**Crystals of space group R-3m: volume per atom and band gap**

The table below lists the volume per atom and band gap of 6 crystals of space group R-3m, all calculated with PBEsol+D3 in GPAW 26.7.0.

| crystal | volume per atom (Å³) | band gap (eV) |
|---|---|---|
| RbClF2 | 18.88 | 3.460 |
| KClF2 | 17.16 | 3.318 |
| NaClF2 | 15.16 | 2.816 |
| GaS | 21.03 | 1.364 |
| Bi2Se3 | 27.08 | 0.000 |
| Sb | 29.06 | 0.000 |

The volume per atom ranges from 15.16 Å³ for NaClF2 up to 29.06 Å³ for Sb. Going up in volume per atom, the band gap mostly goes down: a larger volume per atom tends to come with a smaller band gap. It doesn't hold for RbClF2 and NaClF2. With 18.88 Å³ against 15.16 Å³, RbClF2 has the larger volume per atom of the two, yet its band gap (3.460 eV) is larger than that of NaClF2 (2.816 eV). Down one group of the periodic table, NaClF2 15.16 Å³, KClF2 17.16 Å³, RbClF2 18.88 Å³, the volume per atom climbs at each step. The mean volume per atom is 17.07 Å³ among the 3 crystals that contain chlorine and 25.72 Å³ among the remaining ones.